For 6 crystals of space group Fmm2, the minimum optical phonon frequency and Poisson's ratio were calculated with PBEsol using VASP 6.6.1 and are given below.

| crystal | min. optical phonon at Γ (cm⁻¹) | Poisson's ratio |
|---|---|---|
| Sc2Ag2TeSe3 | 10.72 | 0.44 |
| Ga2Ag2TeSe3 | 31.26 | 0.36 |
| MgCu2SiSe2S2 | 57.22 | 0.34 |
| Na4Mg2SeS3 | 96.94 | 0.30 |
| Si3Pb | 72.12 | 0.29 |
| Si3Ge | 113.62 | 0.27 |

Of the crystals listed, Si3Ge has the highest minimum optical phonon frequency (113.62 cm⁻¹) and Sc2Ag2TeSe3 the lowest (10.72 cm⁻¹). The minimum optical phonon frequency and the Poisson's ratio tend to run in opposite directions: a higher minimum optical phonon frequency usually comes with a lower Poisson's ratio. The tendency fails for Na4Mg2SeS3 and Si3Pb. Although Na4Mg2SeS3 has the higher minimum optical phonon frequency, 96.94 cm⁻¹ against 72.12 cm⁻¹, its Poisson's ratio of 0.30 is higher than the 0.29 of Si3Pb. Of the crystals in the table, 3 contain silicon. Their mean minimum optical phonon frequency is 80.99 cm⁻¹, while the others average 46.31 cm⁻¹. Some of these crystals exist only on paper, and calculations of this kind do not show which of them can be made.